The estimated Vickers hardness and mean nearest-neighbour distance of crystals that contain antimony

Calculations with PET-OMAD-S in UPET 0.3.1 have given us the estimated Vickers hardness and mean nearest-neighbour distance of 15 crystals that contain antimony, which are set out in the table below.

| crystal | structure | estimated Vickers hardness (GPa) | mean nearest-neighbour distance (Å) |
|---|---|---|---|
| B4SbP3 | P-43m | 16.38 | 2.0137 |
| Al2B4Sb2As3P | Cm | 8.58 | 2.1629 |
| InB5Sb5As | Cm | 7.96 | 2.2518 |
| GaBSb2 | P3m1 | 5.43 | 2.3758 |
| Ga7Sb3AsP3 | R3 | 5.45 | 2.4263 |
| Al5SbAs3P | Cm | 5.30 | 2.4443 |
| Al4SbAs2P | R3m | 5.02 | 2.4516 |
| AlGa2InSbAs3 | Cm | 4.60 | 2.4946 |
| Al2In3SbAs4 | Cm | 4.09 | 2.5454 |
| In4SbAsP2 | Cm | 3.77 | 2.5888 |
| Ga7Sb6As | R3m | 4.09 | 2.6010 |
| Al8Sb7As | Fmm2 | 4.48 | 2.6033 |
| AlGa2Sb3 | P3m1 | 4.12 | 2.6489 |
| Ga6InSb7 | R3m | 3.67 | 2.6561 |
| In4Sb3P | P-43m | 2.98 | 2.6769 |

There is a general tendency for the mean nearest-neighbour distance to be smaller where the estimated Vickers hardness is higher, even if not every crystal follows it. This tendency does not hold everywhere. AlGa2Sb3 has a higher estimated Vickers hardness than In4SbAsP2 (4.12 GPa against 3.77 GPa), yet its mean nearest-neighbour distance of 2.6489 Å is larger than the 2.5888 Å of In4SbAsP2. Among these crystals, B4SbP3 has the highest estimated Vickers hardness, at 16.38 GPa, while In4Sb3P has the lowest, at 2.98 GPa.